Here 9 sodium vacancies are set side by side by their maximum shift of a host atom, outward shift of the neighbours and density of states near the Fermi level. Every value was computed with r2SCAN using VASP.

```
crystal,crystal structure,defect,max. shift of a host atom (Å),mean outward shift of neighbours (Å),DOS within 0.4 eV of the Fermi level (states/eV per atom)
NaPt3B,P6/mmm,"Na vacancy (20-fold site), cell of 29 atoms",0.347,0.0,0.281
Na2H,CdI2 type,"Na vacancy, cell of 26 atoms",0.211,0.2,0.160
NaAu2,cubic Laves,"Na vacancy, cell of 23 atoms",0.207,0.0,0.248
NaAg2,cubic Laves,"Na vacancy, cell of 23 atoms",0.181,0.0,0.274
NaAlSi,P4/nmm,"Na vacancy, cell of 23 atoms",0.129,-0.1,0.181
Na3InO2,Pmmm,"Na vacancy (12-fold site), cell of 23 atoms",0.104,0.1,0.269
NaCu4S4,P-3m1,"Na vacancy, cell of 35 atoms",0.086,0.0,0.304
Th3Na,Cu3Au type,"Na vacancy, cell of 31 atoms",0.070,-0.1,1.369
NaTi2O4,spinel,"Na vacancy, cell of 27 atoms",0.057,0.0,0.315
```

As a rule, crystals with a larger maximum shift of a host atom here have a lower density of states near the Fermi level, though the pattern is not without exceptions. Not every crystal follows suit. Although the Na vacancy in NaPt3B exceeds the Na vacancy in NaAlSi in maximum shift of a host atom, with 0.347 Å against 0.129 Å, its density of states near the Fermi level of 0.281 states/eV per atom is higher than that of the Na vacancy in NaAlSi, which is 0.181 states/eV per atom. Of all the crystals listed, the Na vacancy in Th3Na has the highest density of states near the Fermi level, namely 1.369 states/eV per atom, and the Na vacancy in Na2H the lowest, namely 0.160 states/eV per atom.